Minimum optical phonon frequency, volume per atom and maximum zone-centre phonon frequency without LO shift for crystals of space group P-3m1 that contain carbon

The minimum optical phonon frequency, volume per atom and maximum zone-centre phonon frequency without LO shift given here for 8 crystals of space group P-3m1 that contain carbon come from r2SCAN calculations in VASP.

| crystal | min. optical phonon at Γ (cm⁻¹) | volume per atom (Å³) | max. phonon at Γ, no LO shift (cm⁻¹) |
|---|---|---|---|
| SiC | 167 | 10.6 | 928.4 |
| Ti2CN | 245 | 9.9 | 744.0 |
| K2PtC2 | 57 | 23.8 | 1829.0 |
| Sc3C2Br | 82 | 15.9 | 613.9 |
| Sc3C2I | 69 | 17.1 | 586.1 |
| Hf2CN | 135 | 12.0 | 720.0 |
| Cs2PtC2 | 27 | 29.4 | 1825.7 |
| ZrTa2C3 | 94 | 11.7 | 657.3 |

The largest volume per atom belongs to Cs2PtC2 (29.4 Å³), the smallest volume per atom to Ti2CN (9.9 Å³). Where the volume per atom is larger, the minimum optical phonon frequency is mostly lower. Hf2CN is an exception: its volume per atom is larger than that of ZrTa2C3 (12.0 Å³ against 11.7 Å³), yet its minimum optical phonon frequency is higher (135 cm⁻¹ against 94 cm⁻¹).